## Results for sulfur-doped crystals that contain fluorine: gap between filled and empty levels and change in volume per atom

Using GPAW at the PBEsol level, I obtained the gap between filled and empty levels and change in volume per atom of 6 sulfur-doped crystals that contain fluorine, as listed below.

| crystal | crystal structure | defect | gap between filled and empty levels (eV) | change in volume (%) |
|---|---|---|---|---|
| AlTlF4 | I4/mcm | S-doped, cell of 24 atoms | 0.00 | 5.3 |
| SrClF | P4/nmm | S-doped, cell of 24 atoms | 0.40 | 0.7 |
| SrF2 | fluorite | S-doped, cell of 24 atoms | 0.00 | 6.0 |
| BaSrI2F2 | P2_1/m | S-doped, cell of 24 atoms | 0.72 | −0.8 |
| CsBrF4 | Immm | S-doped, cell of 24 atoms | 1.30 | −1.0 |
| KIF4 | I4/mcm | S-doped, cell of 24 atoms | 1.29 | −2.5 |

The mean gap between filled and empty levels is 0.37 eV among the 3 crystals that contain strontium and 0.86 eV among the others. The gap between filled and empty levels and the change in volume per atom tend to move in opposite directions: where the gap between filled and empty levels is larger, the change in volume per atom is mostly smaller. I note an exception in S-doped CsBrF4 and S-doped KIF4: S-doped CsBrF4 has the larger gap between filled and empty levels (1.30 eV, against 1.29 eV for S-doped KIF4), while its change in volume per atom of −1.0 % is larger than the −2.5 % of S-doped KIF4.